### Computed effective hole mass and band gap of crystals of space group R3m

For 9 crystals of space group R3m, the table gives the effective hole mass and band gap, as calculated with LDA in Quantum ESPRESSO. All structures were first relaxed with PBEsol.

| crystal | hole mass (mₑ) | band gap (eV) |
|---|---|---|
| NaCNO | 2.38 | 4.2 |
| TiSi2N4 | 1.02 | 1.5 |
| ScAlO3 | 0.88 | 4.0 |
| Si2GeN4 | 0.87 | 2.4 |
| HfTiPb2O6 | 0.62 | 2.6 |
| B2CS | 0.41 | 0.8 |
| Zn2AlInP2S2 | 0.28 | 0.8 |
| Al5As3P2 | 0.27 | 1.3 |
| Ga4In3P7 | 0.19 | 0.6 |

NaCNO has the largest band gap in the table, 4.2 eV, and Ga4In3P7 the smallest, 0.6 eV. The band gap tends to be larger where the effective hole mass is larger. TiSi2N4 and HfTiPb2O6 go against this. TiSi2N4 has the larger effective hole mass (1.02 mₑ against 0.62 mₑ), yet its band gap is smaller: 1.5 eV against 2.6 eV.